The table lists the change in volume per atom, distance to the site's neighbours and maximum gap near the Fermi level of 10 point defects in crystals that contain scandium, calculated with r2SCAN in the unnamed code.

| crystal | crystal structure | defect | change in volume (%) | mean distance to neighbours (Å) | max. gap near the Fermi level (eV) |
|---|---|---|---|---|---|
| ScPdSb | half-Heusler | Sr-doped, cell of 24 atoms | 3.11 | 2.91 | 0.39 |
| Sc2S3 | Fddd | Se-doped, cell of 40 atoms | 0.54 | 2.67 | 1.34 |
| Y2ScGaN4 | R3m | Ba-doped, cell of 32 atoms | 5.02 | 2.60 | 1.14 |
| ScIn3S6 | R3 | Ga-doped, cell of 40 atoms | -1.10 | 2.53 | 1.86 |
| Y2ScAlN4 | R-3m | O-doped, cell of 32 atoms | -0.26 | 2.35 | 0.75 |
| Sc6TeO12 | R-3 | In-doped, cell of 38 atoms | 0.76 | 2.18 | 4.12 |
| LaSc2RuO6 | R3 | 25% Zr | 1.73 | 2.11 | 1.72 |
| CuScO2 | P6_3/mmc | S-doped, cell of 32 atoms | 1.74 | 2.11 | 2.09 |
| ScAl2N3 | P6_3mc | 16.7% C | 3.12 | 2.10 | 1.80 |
| ScGa2InO6 | R3 | Ge-doped, cell of 40 atoms | -0.18 | 1.99 | 3.08 |

In general, the maximum gap near the Fermi level is smaller where the distance to the site's neighbours is larger. One deviation concerns In-doped Sc6TeO12 and ScAl2N3 with 16.7% C: with 2.18 Å against 2.10 Å, In-doped Sc6TeO12 has the larger distance to the site's neighbours, yet its maximum gap near the Fermi level, 4.12 eV, is larger than the 1.80 eV of ScAl2N3 with 16.7% C.